Films with (11-20) faces that contain germanium: computed ionisation energy, minimum direct gap and electron affinity

Here are 8 films with (11-20) faces that contain germanium. For each one we give the ionisation energy, minimum direct gap and electron affinity, calculated with HSE06@PBE in GPAW 26.7.0. We did not relax the structures with the same method. That step was done with PBE.

```
crystal            crystal structure             film  ionisation energy (eV)  minimum direct gap (eV)  electron affinity (eV)
BaGeF6(11-20)                   R-3m            7.5 Å                   10.98                      8.1                    2.89
SiGe(11-20)                 wurtzite  3.9 Å, H-capped                    5.95                      4.0                    2.26
SiGe3(11-20)                     R3m  4.0 Å, H-capped                    5.38                      2.8                    2.73
SiGe5(11-20)                    P3m1  8.1 Å, H-capped                    4.88                      1.8                    3.24
Ge2SnTeSe2(11-20)               P3m1            4.2 Å                    5.28                      1.7                    3.74
GeSnTeS(11-20)                   R3m            8.3 Å                    5.15                      1.5                    3.74
GeSnSe2(11-20)                   R3m            8.2 Å                    5.13                      1.4                    3.78
Ge2SnTe2Se(11-20)               P3m1            8.4 Å                    5.01                      1.2                    3.93
```

- Of all crystals here, Ge2SnTe2Se(11-20) has the largest electron affinity: 3.93 eV. SiGe(11-20) has the smallest electron affinity: 2.26 eV.
- In most cases a larger electron affinity goes with a smaller minimum direct gap.
- Take BaGeF6(11-20) and SiGe(11-20). The electron affinity of BaGeF6(11-20) is larger, 2.89 eV against 2.26 eV. But its minimum direct gap is larger, 8.1 eV against 4.0 eV.